Volume per atom and Fermi velocity for a set of crystals of space group Pmmm

The table lists the volume per atom and Fermi velocity of 7 crystals of space group Pmmm, calculated with PBEsol in VASP. Mean atomic masses are derived from the formulae and do not result from the calculations.

| crystal | volume per atom (Å³) | mean Fermi velocity (×10⁵ m/s) | mean atomic mass (u) |
|---|---|---|---|
| ScVH2 | 10.048 | 2.56 | 24.5 |
| AlCo2Rh | 11.848 | 2.17 | 61.9 |
| TiNbCu2 | 14.059 | 3.93 | 67.0 |
| ZrWSi2 | 15.754 | 5.44 | 82.8 |
| NbCoRhRu | 13.383 | 3.99 | 89.0 |
| TiCoNiIr | 12.209 | 2.95 | 89.4 |
| TaCoRuMo | 14.016 | 4.50 | 109.2 |

In most cases the volume per atom is larger where the Fermi velocity is higher. Compared with AlCo2Rh, ScVH2 has a higher Fermi velocity (2.56 ×10⁵ m/s against 2.17 ×10⁵ m/s), while its volume per atom is smaller (10.048 Å³ against 11.848 Å³).